Longitudinal speed of sound and transverse speed of sound of crystals of three elements

For 21 crystals of three elements, the longitudinal speed of sound and transverse speed of sound below were calculated with PET-OMat-S in UPET 0.3.1.

| crystal | longitudinal speed of sound (km/s) | transverse speed of sound (km/s) |
|---|---|---|
| VAlFe2 (Heusler) | 7.615 | 4.44 |
| Mg8SiGe3 (Pm-3m) | 6.266 | 3.80 |
| GePb3S4 (P4/mmm) | 3.685 | 2.02 |
| Al2PtRh (C2/m) | 4.855 | 2.35 |
| NbW7C8 (Fm-3m) | 6.550 | 3.54 |
| Ag3BrCl2 (Immm) | 2.985 | 1.18 |
| TiNbGe2 (Pmmm) | 5.294 | 2.64 |
| Ta2MnFe (P4/mmm) | 4.902 | 2.50 |
| TiNiGe2 (Pmn2_1) | 4.713 | 2.16 |
| V2GePb (Pmmm) | 4.254 | 2.11 |
| TiTaSi2 (Pmmm) | 5.654 | 2.99 |
| Zr3TiRe8 (P3m1) | 4.785 | 2.07 |
| PtPb3P2 (P1) | 2.781 | 1.31 |
| Sc4InN5 (I4/mmm) | 8.354 | 5.03 |
| In2AsP (P3m1) | 4.221 | 2.36 |
| Cu3TeSe (Pmm2) | 3.666 | 1.71 |
| PdBiSb (P-1) | 2.793 | 1.26 |
| Al3Ni3Ru2 (Pmm2) | 5.921 | 2.83 |
| Ga3As2N (P3m1) | 4.759 | 2.60 |
| Hf2NiRu (P4/mmm) | 4.341 | 2.12 |
| TaAlCu2 (P4mm) | 4.730 | 2.38 |

Where the longitudinal speed of sound is higher, the transverse speed of sound is mostly higher as well. One exception: Zr3TiRe8 has a higher longitudinal speed of sound than In2AsP (4.785 km/s against 4.221 km/s), while its transverse speed of sound is lower (2.07 km/s against 2.36 km/s). The longitudinal speed of sound is highest for Sc4InN5 (8.354 km/s) and lowest for PtPb3P2 (2.781 km/s).